Here we have 7 point defects in crystals that contain antimony, and the table gives their outward shift of the neighbours and maximum atomic spin moment as we calculate them with r2SCAN in VASP.

```
crystal       crystal structure                                                    defect  mean outward shift of neighbours (Å)  max. spin moment of an atom (μB)
RuSb2                      Pnnm                       Ru-on-Sb antisite, cell of 24 atoms                                 -0.14                               0.9
TaRuSb             half-Heusler                       Ru-on-Sb antisite, cell of 24 atoms                                 -0.06                               0.6
CoSb3                      Im-3                       Co-on-Sb antisite, cell of 32 atoms                                 -0.04                               2.0
Ge2Sb2Te5                    Cm         Sb-on-Te antisite (site 2 of 5), cell of 36 atoms                                 -0.03                               0.3
BiSb3Te2Se4                   –  Bi-on-Se antisite (site 2 of 4), sheet, cell of 20 atoms                                 -0.02                               0.2
Ba2BiSbCl2O4               Amm2         Bi-on-Ba antisite (site 2 of 2), cell of 30 atoms                                 -0.02                               0.3
InSb                zinc blende                       Sb-on-In antisite, cell of 32 atoms                                  0.13                               0.0
```

When the outward shift of the neighbours goes up, the maximum atomic spin moment mostly goes down. Not every pair follows it. The Co-on-Sb antisite in CoSb3 has an outward shift of the neighbours of -0.04 Å and the Ru-on-Sb antisite in RuSb2 one of -0.14 Å, but the maximum atomic spin moment of the Co-on-Sb antisite in CoSb3 is 2.0 μB, which is larger than the 0.9 μB of the Ru-on-Sb antisite in RuSb2. The Sb-on-In antisite in InSb has the largest outward shift of the neighbours in the table, 0.13 Å, and the Ru-on-Sb antisite in RuSb2 has the smallest, -0.14 Å.